Results for crystals of space group Pmm2 that contain phosphorus: lattice parameter a, transverse speed of sound and minimum optical phonon frequency

For 8 crystals of space group Pmm2 that contain phosphorus, the lattice parameter a, transverse speed of sound and minimum optical phonon frequency were calculated with PET-MAD-S 1.6 using UPET. The results are tabulated below.

| crystal | a (Å) | transverse speed of sound (km/s) | min. optical phonon at Γ (cm⁻¹) |
|---|---|---|---|
| In4Sb3P | 4.4948 | 2.018 | 42.70 |
| GaIn5SbP5 | 4.1707 | 2.456 | 35.89 |
| Al4SbAsP2 | 4.0134 | 3.440 | 74.02 |
| ZnGeSbP | 3.9978 | 2.472 | 74.42 |
| In4B4As3P5 | 3.6072 | 3.204 | 45.07 |
| InBAsP | 3.5675 | 2.987 | 106.60 |
| GaBAsP | 3.5451 | 4.034 | 142.02 |
| Al2B4AsP5 | 3.3742 | 5.375 | 95.51 |

Of all entries, Al2B4AsP5 gave the highest transverse speed of sound (5.375 km/s) and In4Sb3P the lowest (2.018 km/s). Where the transverse speed of sound was higher, the lattice parameter a was usually smaller. Al4SbAsP2 (transverse speed of sound 3.440 km/s, lattice parameter a 4.0134 Å) and InBAsP (transverse speed of sound 2.987 km/s, lattice parameter a 3.5675 Å) did not fit: the crystal with the higher transverse speed of sound had the larger lattice parameter a.